Below are the electron affinity and ionisation energy of 19 films that contain tin, each obtained from an HSE06@PBE calculation in GPAW 26.7.0. The structures used here were first relaxed with PBEsol.

| crystal | crystal structure | film | electron affinity (eV) | ionisation energy (eV) |
|---|---|---|---|---|
| SnS2(001) | Fd-3m | 7.8 Å | 4.65 | 6.6 |
| SiGeSn2O8(100) | Cmm2 | 9.6 Å | 5.79 | 8.3 |
| ZrSnS4(110) | – | 8 Å, S at the surface | 4.91 | 6.8 |
| SnPb2TeSe2(010) | Imm2 | 12.4 Å | 3.42 | 4.4 |
| Ge3Sn2Te3S2(010) | Cm | 6.2 Å | 3.98 | 4.6 |
| Si3GeSn2(100) | Imm2 | 8.2 Å, H-capped | 3.31 | 4.8 |
| Si3Sn(11-20) | R3m | 6.0 Å, H-capped | 3.09 | 5.2 |
| SnO2(100) | rutile | 4.8 Å | 6.10 | 9.4 |
| Si3Ge2Sn(010) | Imm2 | 4.0 Å, H-capped | 2.88 | 5.1 |
| Cs2SnI4Br2(110) | Imm2 | 6.6 Å | 4.72 | 6.3 |
| BeSnP2(110) | I-42d | 3.8 Å | 4.15 | 5.8 |
| NaSnN(11-20) | P6_3mc | 8.3 Å | 2.74 | 3.9 |
| Zn2GeSn2O8(100) | C2/m | 10.4 Å | 5.01 | 8.6 |
| Cd2SnO4(010) | Pbam | 14.9 Å | 5.22 | 7.1 |
| SiGe2Sn(110) | I-42d | 4.1 Å, H-capped | 2.77 | 5.3 |
| SnPbTeSe(11-20) | R3m | 8.8 Å | 3.63 | 4.8 |
| Sn3Se3S2O(110) | – | 8 Å, O at the surface | 5.01 | 6.4 |
| Cs2SnBr6(111) | Fm-3m | 6.2 Å | 4.24 | 7.1 |
| GeSnTeSe(11-20) | R3m | 4.2 Å | 3.66 | 4.9 |

Of all entries, SnO2(100) shows the highest ionisation energy (9.4 eV) and NaSnN(11-20) the lowest ionisation energy (3.9 eV). A higher ionisation energy mostly goes with a larger electron affinity in this table.

Compare SiGe2Sn(110) and Ge3Sn2Te3S2(010): ionisation energy 5.3 eV against 4.6 eV, electron affinity 2.77 eV against 3.98 eV. Despite the higher ionisation energy, SiGe2Sn(110) has the smaller electron affinity. The 5 crystals that contain oxygen have a mean ionisation energy of 8.0 eV, the others one of 5.4 eV.